## Computed lattice parameter c and density of states near the Fermi level of crystals of space group R-3m

The following lattice parameter c and density of states near the Fermi level of 6 crystals of space group R-3m were calculated with SIESTA at the BLYP level.

```
crystal   c (Å)  DOS within 0.2 eV of the Fermi level (states/eV per atom)
CaZrP2   20.093                                                       0.14
CaZrAs2  20.668                                                       0.15
CaZrSb2  22.318                                                       0.23
CaZrBi2  22.833                                                       0.27
Li       22.362                                                       0.49
Sc       23.499                                                       1.96
```

In general, the density of states near the Fermi level is higher where the lattice parameter c is larger. Compare CaZrBi2 with Li: the lattice parameter c is 22.833 Å against 22.362 Å, while the density of states near the Fermi level is 0.27 states/eV per atom against 0.49 states/eV per atom, so the density of states near the Fermi level of CaZrBi2 is lower despite its larger lattice parameter c. Going down the group in CaZrP2 0.14 states/eV per atom, CaZrAs2 0.15 states/eV per atom, CaZrSb2 0.23 states/eV per atom, CaZrBi2 0.27 states/eV per atom, the density of states near the Fermi level grows at every step.